### Crystals of space group P3m1: volume per atom and maximum zone-centre phonon frequency without LO shift

The table lists volume per atom and maximum zone-centre phonon frequency without LO shift for 14 crystals of space group P3m1. We compute every value with PET-MAD-S 1.6, running UPET.

| crystal | volume per atom (Å³) | max. phonon at Γ, no LO shift (cm⁻¹) |
|---|---|---|
| Al3CuAg | 16.18 | 332.31 |
| LiInTe2 | 32.84 | 368.55 |
| BaCd2TeC | 25.96 | 429.91 |
| ZrHf2C2N | 12.41 | 635.10 |
| Zn5HgTe3S3 | 25.05 | 320.61 |
| MgZn3Te2Se2 | 26.67 | 323.34 |
| Li6AlSn5 | 20.09 | 334.42 |
| ZnPbTeSe | 33.76 | 183.56 |
| Zn3Cd3Se2S4 | 23.44 | 336.29 |
| GeSnC4 | 11.42 | 1176.41 |
| InB2P3 | 16.08 | 807.50 |
| ScAl3B2N6 | 9.55 | 1141.72 |
| Ta2NbSiC4 | 13.18 | 788.65 |
| MgCdTe2 | 34.48 | 255.41 |

- If we compare any two crystals, the one with the larger volume per atom most often has the lower maximum zone-centre phonon frequency without LO shift.
- Not every pair follows it. BaCd2TeC has a volume per atom of 25.96 Å³ and Al3CuAg one of 16.18 Å³, but the maximum zone-centre phonon frequency without LO shift of BaCd2TeC is 429.91 cm⁻¹, which is higher than the 332.31 cm⁻¹ of Al3CuAg.
- Among these crystals, 6 contain tellurium. Their maximum zone-centre phonon frequency without LO shift averages 313.56 cm⁻¹, compared with 694.05 cm⁻¹ for the others.
- The volume per atom doesn't separate Al3CuAg from InB2P3 (16.18 Å³ against 16.08 Å³), but the maximum zone-centre phonon frequency without LO shift does: 332.31 cm⁻¹ against 807.50 cm⁻¹.